Below you find the degree of spin polarisation near the Fermi level and density of states near the Fermi level for 8 crystals of space group P2/m that contain platinum. The numbers are calculated values. We used PBE in FLEUR MaX-R8.1. We did not relax the structures with the same method. That step was done with PBEsol. The mean atomic mass is listed for comparison. It is worked out from the formula alone.

| crystal | degree of spin polarisation (%) | DOS within 0.2 eV of the Fermi level (states/eV per atom) | mean atomic mass (u) |
|---|---|---|---|
| VPtTe4 | 45.39 | 0.560 | 126.07 |
| Fe4Ni5Pt | 46.15 | 0.746 | 71.19 |
| Fe2NiPt | 48.14 | 0.841 | 91.37 |
| FeCoNiPt | 55.73 | 0.848 | 92.14 |
| CoPd2Pt | 57.86 | 1.320 | 116.71 |
| FeCo2Pt | 60.58 | 0.894 | 92.20 |
| CoCuPt2 | 66.11 | 1.155 | 128.16 |
| CoNiPt2 | 67.34 | 1.208 | 126.95 |

CoNiPt2 has the highest degree of spin polarisation near the Fermi level in the table, at 67.34 %. VPtTe4 has the lowest degree of spin polarisation near the Fermi level, at 45.39 %. In most cases a higher degree of spin polarisation near the Fermi level goes with a higher density of states near the Fermi level. CoCuPt2 and CoPd2Pt break the pattern. CoCuPt2 has the higher degree of spin polarisation near the Fermi level, at 66.11 % against 57.86 %. Its density of states near the Fermi level, 1.155 states/eV per atom, is lower than the 1.320 states/eV per atom of CoPd2Pt.